### Table of films with (100) faces with density of states near the Fermi level and maximum atomic spin moment

Below are 14 films with (100) faces with their density of states near the Fermi level and maximum atomic spin moment. All values are calculated: r2SCAN, run in VASP. I relaxed all crystal structures with PBE before these calculations.

```
crystal	crystal structure	film	DOS within 0.2 eV of the Fermi level (states/eV per atom)	max. spin moment of an atom (μB)
CoRuSi2(100)	P2_1	9.2 Å	0.424	0.7
YTiSi(100)	P4/nmm	10.1 Å	0.553	0.9
Ni3Pd2(100)	C2/m	3.7 Å	0.991	1.0
Ni4Pt3(100)	C2/m	5.3 Å	1.009	1.1
VAl3(100)	I4/mmm	5.7 Å	0.545	1.8
Co3Ag(100)	I4/mmm	5.5 Å	0.766	2.1
PrAg2Si2(100)	I4/mmm	4.2 Å	0.885	2.1
CrP(100)	Pnma	8.0 Å	0.625	2.2
Fe2SiGe(100)	P2_1	13.7 Å	0.659	2.5
NaFeAs(100)	–	8 Å, As at the surface	0.544	2.6
Fe2Ni3(100)	–	7 Å, Ni at the surface	0.950	3.1
FeNi2(100)	I4/mmm	3.8 Å	0.898	3.1
YMnAs2(100)	P4/nmm	5.8 Å	0.443	3.4
MnGaGe(100)	P4/nmm	5.9 Å	0.421	3.5
```

Of all entries, Ni4Pt3(100) has the highest density of states near the Fermi level (1.009 states/eV per atom) and MnGaGe(100) the lowest (0.421 states/eV per atom). In this table the maximum atomic spin moment does not follow the density of states near the Fermi level in any clear way. Crystals that contain nickel (4 of them) show a mean density of states near the Fermi level of 0.962 states/eV per atom. The others show 0.587 states/eV per atom. CoRuSi2(100) and MnGaGe(100) have nearly the same density of states near the Fermi level, 0.424 states/eV per atom and 0.421 states/eV per atom, but clearly different maximum atomic spin moments: 0.7 μB and 3.5 μB.